# Computed values of maximum atomic spin moment and maximum gap near the Fermi level for point defects in crystals that contain antimony

The table lists the maximum atomic spin moment and maximum gap near the Fermi level of 6 point defects in crystals that contain antimony, all calculated with PBE in CP2K 2026.2. Structural relaxation had been done beforehand with r2SCAN.

```
crystal   crystal structure                                      defect  max. spin moment of an atom (μB)  max. gap near the Fermi level (eV)
MgSb2O6            P4_2/mnm                   N-doped, cell of 36 atoms                              0.93                                1.28
Mg6SbAs3                 Cm  Mg vacancy (site 1 of 6), cell of 29 atoms                              0.00                                0.68
Na3SbO4               P-43n                  Sn-doped, cell of 32 atoms                              0.22                                2.36
ScSbO4                  I-4                  Cd-doped, cell of 48 atoms                              0.20                                3.20
Tl3SbS3                 R3m                   P-doped, cell of 28 atoms                              0.59                                0.94
TiCoSb         half-Heusler            F interstitial, cell of 25 atoms                              0.64                                0.28
```

No crystal in the table had a maximum gap near the Fermi level above that of Cd-doped ScSbO4, which was 3.20 eV, or below that of the F interstitial in TiCoSb, which was 0.28 eV. Sorting the crystals by maximum atomic spin moment did not bring the maximum gaps near the Fermi level into any clear order. A mean maximum gap near the Fermi level of 2.28 eV was found for the 3 crystals that contain oxygen, compared with 0.63 eV for the remaining ones.